**Calculated maximum atomic spin moment and gap between filled and empty levels of point defects in crystals that contain carbon**

The maximum atomic spin moment and gap between filled and empty levels of 7 point defects in crystals that contain carbon were computed with GPAW 26.7.0, using HSE06@PBE, and are shown in the following table. Structural relaxation was done beforehand, with r2SCAN.

| crystal | crystal structure | defect | max. spin moment of an atom (μB) | gap between filled and empty levels (eV) |
|---|---|---|---|---|
| CaCO3 | R-3c | Cl-doped, cell of 40 atoms | 0.242 | 3.00 |
| SiCO4 | I4_1md | 12.5% Ga | 0.252 | 0.73 |
| SrC2 | C2/c | C vacancy, cell of 23 atoms | 0.472 | 1.22 |
| HfSiC2 | R3m | La-doped, cell of 28 atoms | 0.215 | 1.20 |
| CO2 | P4_12_12 | 12.5% Sb | 0.218 | 1.50 |
| K2CaC2O6 | R-3m | 25% Sr | 0.108 | 1.81 |
| CaMgC2O6 | R-3 | Al-doped, cell of 40 atoms | 0.171 | 1.13 |

In this table, the gap between filled and empty levels and the maximum atomic spin moment show no clear relation. No crystal in the table exceeds the gap between filled and empty levels of Cl-doped CaCO3, which is 3.00 eV, and none falls below that of SiCO4 with 12.5% Ga, which is 0.73 eV.

Compare the C vacancy in SrC2 and La-doped HfSiC2. Their gap between filled and empty levels is close (1.22 eV against 1.20 eV), their maximum atomic spin moment is not (0.472 μB against 0.215 μB). If we separate the 3 crystals that contain calcium from the rest, their mean gap between filled and empty levels is 1.98 eV, against 1.16 eV for the rest.